We calculated formation energy and net spin moment per atom for 19 crystals that contain europium. The method was PBE+U. The program was VASP. The results are listed below.

| crystal | formation energy (eV/atom) | net moment per atom (μB) |
|---|---|---|
| EuTiGe2 (Cmmm) | -0.445 | 1.77 |
| EuGa6Co6 (P6/mmm) | -0.199 | 0.28 |
| BaEuZr2O6 (P4/mmm) | -3.693 | 0.70 |
| Eu2CdAu2 (P4/mbm) | -0.683 | 2.88 |
| EuZn2Cu9 (P6_3/mmc) | -0.033 | 0.60 |
| EuAl7Cu3 (R-3c) | -0.227 | 0.66 |
| EuCr4Tl8 (I4/mmm) | 0.343 | 0.00 |
| Eu2ZnO3 (C2/c) | -2.615 | 2.33 |
| Eu2Ag8As (Amm2) | -0.243 | 1.29 |
| Eu2GdNi7B2 (P6_3/mmc) | -0.334 | 1.79 |
| Eu12InCo6 (Im-3) | 0.098 | 4.31 |
| Eu6Ag16C (Im-3m) | -0.174 | 1.86 |
| EuNi9Si4 (I4/mcm) | -0.518 | 0.50 |
| Eu2Cu6P5 (I4/mmm) | -0.490 | 1.07 |
| EuGa2As2 (P2/m) | -0.649 | 1.40 |
| EuOs2B2 (Fddd) | -0.208 | 1.33 |
| EuMnS2 (Pnma) | -1.591 | 0.00 |
| Eu3Ag8Sn3 (Pnnm) | -0.316 | 1.53 |
| Eu3CuPd8As6 (C2/m) | -0.700 | 0.39 |

No clear trend links net spin moment per atom and formation energy in these data.